This log entry collects the minimum direct gaps of 10 crystals that contain arsenic, calculated at the PBE+D3 level in CP2K. For the structures, a prior PBEsol relaxation was used. Unlike the other columns, the mean atomic mass was not obtained from the calculations. It follows from the formula. Calculations of this type leave open whether all these crystals can be made, and a number of them exist only on paper.

| crystal | structure | minimum direct gap (eV) | mean atomic mass (u) |
|---|---|---|---|
| Al5As2P3 | Imm2 | 1.357 | 37.8 |
| Al4SbAs2P | Pmm2 | 0.955 | 51.3 |
| Rb2CuAsCl6 | P-3m1 | 1.345 | 52.2 |
| Si3As4 | P31c | 0.292 | 54.8 |
| AlInAsP | P3m1 | 0.854 | 61.9 |
| AlGa2As3 | P3m1 | 0.697 | 65.2 |
| AlGa4As5 | Imm2 | 0.626 | 68.0 |
| Ga8As7P | P3m1 | 0.554 | 69.6 |
| AlGa7As8 | P-4m2 | 0.623 | 69.7 |
| Al3GaIn3As7 | R3m | 0.150 | 72.8 |

There is a general tendency for a higher mean atomic mass to come with a smaller minimum direct gap. Compared with Si3As4, AlGa4As5 has a higher mean atomic mass, 68.0 u against 54.8 u, and nevertheless a larger minimum direct gap, 0.626 eV against 0.292 eV.